**Calculated Drude plasma energy, maximum zone-centre phonon frequency without LO shift and lattice parameter a for crystals of space group I4/mmm that contain tungsten**

This table gives calculated values of the Drude plasma energy, maximum zone-centre phonon frequency without LO shift and lattice parameter a for 12 crystals of space group I4/mmm that contain tungsten. All calculations were carried out with r2SCAN in the unnamed code.

| crystal | Drude plasma energy (eV) | max. phonon at Γ, no LO shift (cm⁻¹) | a (Å) |
|---|---|---|---|
| Pt2W | 2.435 | 178.20 | 3.3564 |
| Pt3W | 5.175 | 181.86 | 3.8887 |
| TaW2 | 6.589 | 213.23 | 3.1985 |
| CuRuW2 | 5.343 | 235.01 | 3.8034 |
| W2Mo3 | 7.787 | 249.38 | 3.1573 |
| NbW2 | 6.918 | 252.10 | 3.2031 |
| Nb2W3 | 7.069 | 254.30 | 3.2054 |
| W2Mo | 7.702 | 257.22 | 3.1588 |
| TiW2 | 6.112 | 265.20 | 3.1631 |
| WMo2 | 7.987 | 267.40 | 3.1568 |
| Al3W2 | 4.351 | 365.36 | 3.3367 |
| WSi2 | 2.720 | 456.42 | 3.2109 |

Crystals with a larger lattice parameter a tend to have a lower Drude plasma energy, although the trend is not perfect. The trend does not hold everywhere. Compare CuRuW2 and WSi2, with a lattice parameter a of 3.8034 Å and 3.2109 Å respectively. Although CuRuW2 has the larger lattice parameter a, its Drude plasma energy of 5.343 eV is higher than the 2.720 eV found for WSi2. A further exception is Nb2W3 compared with TiW2: Nb2W3 has the larger lattice parameter a (3.2054 Å against 3.1631 Å), yet its Drude plasma energy is higher (7.069 eV against 6.112 eV).